**Calculated mean nearest-neighbour distance and minimum optical phonon frequency of crystals that contain oxygen**

Listed below are 14 crystals that contain oxygen together with their mean nearest-neighbour distance and minimum optical phonon frequency. These quantities were computed at the MACE-MPA-0 level, and MACE was used for all calculations.

```
crystal               mean nearest-neighbour distance (Å)  min. optical phonon at Γ (cm⁻¹)
La2CdSiO6 (P4/mmm)                                 2.0642                           -391.3
ScMnO3 (R-3c)                                      2.0144                           -233.0
ZrSeO (half-Heusler)                               2.6158                           -205.2
Ba2NbBiO6 (Fm-3m)                                  2.2670                           -132.8
Mg3Zn2Cd3O8 (Pmm2)                                 2.1491                           -119.0
La2Zr3ZnO10 (I-4m2)                                2.1201                           -118.3
KLaSn2O6 (I-42m)                                   2.1866                           -111.4
K2NbSbO6 (Pmm2)                                    2.1538                           -108.3
HfSnPb3O7 (I4mm)                                   2.1814                            -96.2
InCoO3 (P6_3/mmc)                                  2.0273                            -71.7
ZrHfPb2O6 (Pmm2)                                   2.1542                            -58.0
MgCd2Sn3O6 (P3m1)                                  2.2012                            -35.6
Ba2TiSnO6 (P4mm)                                   2.1592                             79.0
MgCoO2 (Pmn2_1)                                    1.9727                             99.0
```

Among the crystals considered, MgCoO2 has the highest minimum optical phonon frequency, at 99.0 cm⁻¹, while the lowest minimum optical phonon frequency, -391.3 cm⁻¹, is obtained for La2CdSiO6. Within this set, the mean nearest-neighbour distance and the minimum optical phonon frequency appear to be unrelated. In the table, negative frequencies denote imaginary modes, and any such mode shows that the structure is unstable in the form considered.